**Results for crystals of space group P4/mmm that contain silicon: volumes per atom**

We calculated the volumes per atom of 6 crystals of space group P4/mmm that contain silicon with PBEsol in SIESTA and give the results in the table. The mean atomic mass is read off the formula, so it does not depend on the calculations.

| crystal | mean atomic mass (u) | volume per atom (Å³) |
|---|---|---|
| TaWSi4 | 79.52 | 13.91 |
| ZnCo2Si | 52.83 | 10.79 |
| CoRuSi4 | 45.39 | 13.70 |
| ZnIn2SiO6 | 41.91 | 10.31 |
| ZnGa2SiO6 | 32.89 | 9.97 |
| ZnAl2SiO6 | 24.34 | 9.66 |

Of the crystals in the table, TaWSi4 has the largest volume per atom, 13.91 Å³, and ZnAl2SiO6 the smallest, 9.66 Å³. Crystals with a higher mean atomic mass mostly have a larger volume per atom as well, though not in every case.

This does not hold for ZnCo2Si against CoRuSi4. With 52.83 u its mean atomic mass is higher than the 45.39 u of CoRuSi4, but its volume per atom is smaller: 10.79 Å³ compared with 13.70 Å³. The series ZnAl2SiO6 9.66 Å³, ZnGa2SiO6 9.97 Å³, ZnIn2SiO6 10.31 Å³ differs in one element only, taken from successive rows of one group. The volume per atom rises throughout. Averaged over the 3 crystals that contain oxygen, the volume per atom is 9.98 Å³. Over the rest it is 12.80 Å³.